Crystals of space group C2/m: calculated Young's modulus, minimum optical phonon frequency and bulk modulus

This table gathers calculated values of the Young's modulus, minimum optical phonon frequency and bulk modulus for 10 crystals of space group C2/m. All of them come from SevenNet-l3i5 calculations run in SevenNet 0.13.0.

```
crystal	Young's modulus (GPa)	min. optical phonon at Γ (cm⁻¹)	bulk modulus (GPa)
Mo6C5	191.08	74.9	250.6
Cu2PdPt	153.53	95.2	177.8
Sc2Ge3Te3Se3	63.48	-89.2	43.9
TiIr3O8	191.79	110.7	231.9
Sr2NbSnO6	140.69	75.7	120.7
Sr2HfRuO6	147.51	55.4	166.7
In4PClO4	75.87	-58.2	67.2
Co2Rh3Ru	177.38	-29.6	207.6
Ti2WMoC4	357.50	93.6	282.0
AlGaCu2O4	165.41	90.1	159.2
```

In general, a higher Young's modulus goes along with a higher minimum optical phonon frequency in these crystals, with some exceptions. Not every pair fits the tendency. The Young's modulus of Mo6C5 (191.08 GPa) is higher than that of Cu2PdPt (153.53 GPa), but the minimum optical phonon frequency of Mo6C5, 74.9 cm⁻¹, is lower than the 95.2 cm⁻¹ found for Cu2PdPt. The tendency is broken by Co2Rh3Ru and Sr2NbSnO6 as well, since Co2Rh3Ru has the higher Young's modulus (177.38 GPa against 140.69 GPa) while its minimum optical phonon frequency, −29.6 cm⁻¹, is lower than the 75.7 cm⁻¹ of Sr2NbSnO6. Of the crystals in the table, TiIr3O8 has the highest minimum optical phonon frequency, at 110.7 cm⁻¹, and Sc2Ge3Te3Se3 the lowest minimum optical phonon frequency, at −89.2 cm⁻¹.

Frequencies in the table that carry a negative sign are imaginary frequencies, and their presence shows that this form of the structure is not stable.